Table of maximum gap near the Fermi level and maximum atomic spin moment for point defects in crystals that contain oxygen

The values below are calculated, not measured. They give the maximum gap near the Fermi level and maximum atomic spin moment of 16 point defects in crystals that contain oxygen, from WC runs in GPAW. The crystal structures were relaxed beforehand with PBEsol.

```
crystal,crystal structure,defect,max. gap near the Fermi level (eV),max. spin moment of an atom (μB)
SiO2,P3_221,5.56% N,4.2,0.291
ZrHfTiGeO8,I-4,"Li interstitial, cell of 25 atoms",3.2,0.349
ScAl2GaO6,R3,"Sn-doped, cell of 40 atoms",3.0,0.250
Al4Bi2O9,Pbam,"Bi vacancy, cell of 29 atoms",3.0,0.290
LiTaO3,Cmcm,"Sn-doped, cell of 30 atoms",2.9,0.366
MgTiO3,–,"Cl-doped, sheet, cell of 30 atoms",2.8,0.338
AlGaO3,R32,"Hg-doped, cell of 40 atoms",2.7,0.181
ZrHfO4,P2_1/m,12.5% N,2.4,0.221
Hf2TiVO8,Cm,6.25% N,1.7,0.745
GaInO3,R3c,25% Zn,1.5,0.101
AlInO3,R32,16.7% N,1.3,0.262
MgV2O6,C2/m,16.7% N,1.0,0.286
MoO3,P2_1/c,"La-doped, cell of 32 atoms",0.9,0.498
InCuO2,P6_3/mmc,"Cu vacancy, cell of 31 atoms",0.6,0.129
NaMnO2,P-1,"Mn vacancy, cell of 31 atoms",0.5,3.382
Na3In2CoO6,C2/m,16.7% N,0.4,0.568
```

SiO2 with 5.56% N has the largest maximum gap near the Fermi level in the table, 4.2 eV. Na3In2CoO6 with 16.7% N has the smallest, 0.4 eV. Knowing the maximum gap near the Fermi level of a crystal here does not tell us much about its maximum atomic spin moment. The maximum gap near the Fermi level averages 0.9 eV over the 4 crystals that contain indium. Over the other crystals it averages 2.4 eV.